The table lists the density and mean nearest-neighbour distance of 8 crystals of space group Cm, calculated with PBEsol in Quantum ESPRESSO. No calculation is involved in the mean atomic mass, which is determined by the formula.

| crystal | mean atomic mass (u) | density (g/cm³) | mean nearest-neighbour distance (Å) |
|---|---|---|---|
| In4SbAs2P | 95 | 5.46 | 2.6106 |
| GaIn3Sb2As2 | 101 | 5.63 | 2.5956 |
| AlIn5As6 | 88 | 5.34 | 2.5592 |
| Nb2AsP | 73 | 7.40 | 2.5398 |
| Ta2W3MoC6 | 90 | 14.13 | 2.1938 |
| ScGa3O6 | 35 | 5.51 | 1.9224 |
| ZnGe2SnN4 | 48 | 5.99 | 1.8996 |
| SnC7 | 25 | 4.08 | 1.5312 |

Where the mean atomic mass is higher, the mean nearest-neighbour distance is usually larger as well. The tendency does not hold for GaIn3Sb2As2 and In4SbAs2P. The mean atomic mass of GaIn3Sb2As2 is higher, 101 u against 95 u, but its mean nearest-neighbour distance, 2.5956 Å, is smaller than that of In4SbAs2P, 2.6106 Å. In4SbAs2P shows the largest mean nearest-neighbour distance, 2.6106 Å, while SnC7 shows the smallest mean nearest-neighbour distance, 1.5312 Å.